Using VASP 6.6.1 at the r2SCAN+D3(BJ) level, we obtain the change in volume per atom and maximum gap near the Fermi level of 8 point defects in crystals that contain antimony, listed in the table.

| crystal | crystal structure | defect | change in volume (%) | max. gap near the Fermi level (eV) |
|---|---|---|---|---|
| SbSI | Pnma | Se-doped, cell of 24 atoms | -1.3 | 1.41 |
| BiSbTe2S | R3m | Cd-doped, cell of 35 atoms | -1.1 | 0.62 |
| Sb2TeSe2 | R-3m | Si-doped, cell of 35 atoms | -2.2 | 0.42 |
| Sb4Se3S3 | Pm | 16.7% As | -0.4 | 0.72 |
| Sb4Te5Se | R3m | S-doped, cell of 40 atoms | -0.4 | 0.30 |
| BiSb3Te5Se | R3m | Ge-doped, cell of 30 atoms | -1.5 | 0.33 |
| BiSb3Te6 | R3m | Cl-doped, cell of 30 atoms | -0.3 | 0.31 |
| Na3Sb | P6_3/mmc | Pb-doped, cell of 24 atoms | 1.1 | 0.96 |

The change in volume per atom spans from -2.2 % for Si-doped Sb2TeSe2 to 1.1 % for Pb-doped Na3Sb. We find no clear connection between the maximum gap near the Fermi level and the change in volume per atom here. The mean change in volume per atom is -1.1 % among the 5 crystals that contain tellurium and -0.2 % among the others.